Calculated lattice parameter b, density and volume per atom of crystals of space group Cmm2

This table gives the lattice parameter b, density and volume per atom of 9 crystals of space group Cmm2 as calculated with LDA in SIESTA. Unlike the other columns, the mean atomic mass needs no calculation. It is fixed by the chemical formula.

| crystal | b (Å) | mean atomic mass (u) | density (g/cm³) | volume per atom (Å³) |
|---|---|---|---|---|
| Ti2VWS8 | 8.18 | 48.92 | 4.5 | 17.864 |
| Ti2NbMoC4 | 5.91 | 41.58 | 6.6 | 10.515 |
| V2WMoSi8 | 7.75 | 50.53 | 6.6 | 12.759 |
| Nb2WMoSi8 | 7.95 | 57.52 | 7.0 | 13.684 |
| Hf2NbFeO8 | 6.68 | 52.81 | 7.7 | 11.438 |
| Ta2WMoSi8 | 7.92 | 72.20 | 8.8 | 13.619 |
| TiIr2WO8 | 6.65 | 62.01 | 9.8 | 10.517 |
| NbW2MoC4 | 5.83 | 75.57 | 12.1 | 10.379 |
| FeCo2Ni2W3 | 7.26 | 105.33 | 14.6 | 11.966 |

The ranking by volume per atom and the ranking by lattice parameter b agree completely. Of all crystals in the table, Ti2VWS8 has the largest volume per atom, at 17.864 Å³, and NbW2MoC4 the smallest, at 10.379 Å³. It is usual for LDA to give slightly smaller volumes than measurement, so the calculated densities are slightly high.